# Computed density and volume per atom of crystals of three elements

The table lists 8 crystals of three elements. For each, the density and volume per atom come from r2SCAN calculations run in the unnamed code.

```json
[
  {"crystal": "LaY4P5 (R-3m)", "density (g/cm³)": 4.5, "volume per atom (Å³)": 23.897},
  {"crystal": "Ca2Mn2O5 (Pbam)", "density (g/cm³)": 4.3, "volume per atom (Å³)": 11.532},
  {"crystal": "In4NiAg (I422)", "density (g/cm³)": 8.5, "volume per atom (Å³)": 20.304},
  {"crystal": "AlPt2Mo (Pmm2)", "density (g/cm³)": 14.3, "volume per atom (Å³)": 14.944},
  {"crystal": "Ta2VN3 (R32)", "density (g/cm³)": 12.5, "volume per atom (Å³)": 10.091},
  {"crystal": "B2SbP (P-4m2)", "density (g/cm³)": 4.9, "volume per atom (Å³)": 14.637},
  {"crystal": "Si3GeC2 (P2_1)", "density (g/cm³)": 3.8, "volume per atom (Å³)": 13.262},
  {"crystal": "Nb3BC (Pmc2_1)", "density (g/cm³)": 8.2, "volume per atom (Å³)": 12.241}
]
```

The volume per atom does not follow the density in any clear way in this set. The density is mean atomic mass over volume per atom. In u and Å³, the factor 1.6605 turns this into g/cm³.